# Films with (010) faces: mean nearest-neighbour distance, density of states near the Fermi level and work function

Calculations with PBEsol in GPAW were carried out for 10 films with (010) faces. The table lists the resulting mean nearest-neighbour distance, density of states near the Fermi level and work function.

```
crystal            crystal structure                    film  mean nearest-neighbour distance (Å)  DOS within 0.2 eV of the Fermi level (states/eV per atom)  work function (eV)
NaO2(010)                          –   8 Å, O at the surface                               1.6578                                                        1.2                 4.7
Ta2VC3(010)                     Immm                   4.4 Å                               2.0943                                                        0.4                 3.6
TiIrSi2(010)                  Pmc2_1                   4.6 Å                               2.4233                                                        0.7                 4.8
NiCu5(010)                      C2/m                  15.1 Å                               2.4768                                                        0.5                 4.5
Ta2AsP(010)                     Imm2                   6.8 Å                               2.5048                                                        0.5                 4.8
TaWSi4(010)                     Cmmm                   8.0 Å                               2.5352                                                        0.4                 4.3
AlMo3(010)                      Immm                   8.8 Å                               2.6193                                                        0.9                 4.8
WMo2(010)                       Cmmm                   6.7 Å                               2.6532                                                        0.9                 4.9
Si3GeSn6Pb2(010)                   –  8 Å, Pb at the surface                               2.6811                                                        0.5                 4.1
Al2GaInTe3Se(010)               Immm                   8.8 Å                               2.8165                                                        0.4                 4.3
```

- Crystals with a higher density of states near the Fermi level generally had a larger work function as well.
- The trend did not hold for NaO2(010) compared with TiIrSi2(010). Although NaO2(010) had the higher density of states near the Fermi level (1.2 states/eV per atom versus 0.7 states/eV per atom), its work function (4.7 eV) was smaller than that of TiIrSi2(010) (4.8 eV).
- The work function ranged from 3.6 eV for Ta2VC3(010) to 4.9 eV for WMo2(010).